Here we turn to 11 lead-doped crystals that contain tin. Their change in volume per atom and distance to the site's neighbours, as calculated with HSE06 in the unnamed plane-wave code, are listed in the table that follows.

| crystal | crystal structure | defect | change in volume (%) | mean distance to neighbours (Å) |
|---|---|---|---|---|
| Au5Sn | R32 | Pb-doped, cell of 24 atoms | 4.1 | 3.13 |
| Cu2ZnSnS4 | I-4 | Pb-doped, cell of 32 atoms | 4.0 | 2.76 |
| Ba2SnO4 | I4/mmm | Pb-doped, cell of 35 atoms | 1.5 | 2.15 |
| CaSnO3 | R-3 | Pb-doped, cell of 40 atoms | 0.9 | 2.17 |
| Sr4SnO6 | R-3c | Pb-doped, cell of 44 atoms | 0.9 | 2.18 |
| ZnAg2SnS4 | I-42m | Pb-doped, cell of 32 atoms | 0.7 | 2.51 |
| SiSn6O8 | F-43m | Pb-doped, cell of 30 atoms | 0.6 | 2.22 |
| Cu2ZnSnSe4 | I-42m | Pb-doped, cell of 40 atoms | 0.5 | 2.66 |
| ZnSnP2 | I-42d | Pb-doped, cell of 40 atoms | 0.5 | 2.59 |
| Ti5Sn3 | P6_3/mcm | Pb-doped, cell of 32 atoms | 0.4 | 2.94 |
| InNi3Sn2 | P6/mmm | Pb-doped, cell of 36 atoms | 0.4 | 2.66 |

For these crystals, knowing the change in volume per atom tells us little about the distance to the site's neighbours, since the two are not clearly related here.